Results on surface energy, mean nearest-neighbour distance and work function for films with (0001) faces

This report covers 10 films with (0001) faces. Their surface energy, mean nearest-neighbour distance and work function were obtained from LDA calculations carried out in GPAW 26.7.0 and are given in the following table.

| crystal | crystal structure | film | surface energy (J/m²) | mean nearest-neighbour distance (Å) | work function (eV) |
|---|---|---|---|---|---|
| BaPb3(0001) | R-3m | 22.6 Å | 0.5 | 3.32 | 3.4 |
| Tl3Pb(0001) | P6_3/mmc | 8.4 Å | 0.4 | 3.30 | 4.0 |
| Hf(0001) | P6/mmm | 13.1 Å | 1.9 | 2.84 | 3.5 |
| Te(0001) | P3_121 | 10.0 Å | 0.6 | 2.79 | 4.5 |
| In3Ni2(0001) | P-3m1 | 15.7 Å | 1.4 | 2.59 | 4.5 |
| Cu3Sn(0001) | P6_3/mmc | 6.3 Å | 1.3 | 2.58 | 4.9 |
| TaSi2(0001) | P6_222 | 8.7 Å | 2.7 | 2.56 | 4.4 |
| KMo3S3(0001) | P6_3/m | 10.9 Å | 1.3 | 2.52 | 4.7 |
| MoSi2(0001) | P6_222 | 13.1 Å | 2.3 | 2.49 | 4.5 |
| Mn3Ga(0001) | P6_3/mmc | 8.1 Å | 2.0 | 2.35 | 5.1 |

Crystals with a higher surface energy tend to have a smaller mean nearest-neighbour distance, although the relation is not strict. Hf(0001) and Cu3Sn(0001) form an exception: the higher surface energy belongs to Hf(0001) (1.9 J/m², compared with 1.3 J/m²), whereas its mean nearest-neighbour distance (2.84 Å) is larger than that of Cu3Sn(0001) (2.58 Å). Of the crystals in the table, TaSi2(0001) has the highest surface energy, at 2.7 J/m², and Tl3Pb(0001) the lowest, at 0.4 J/m².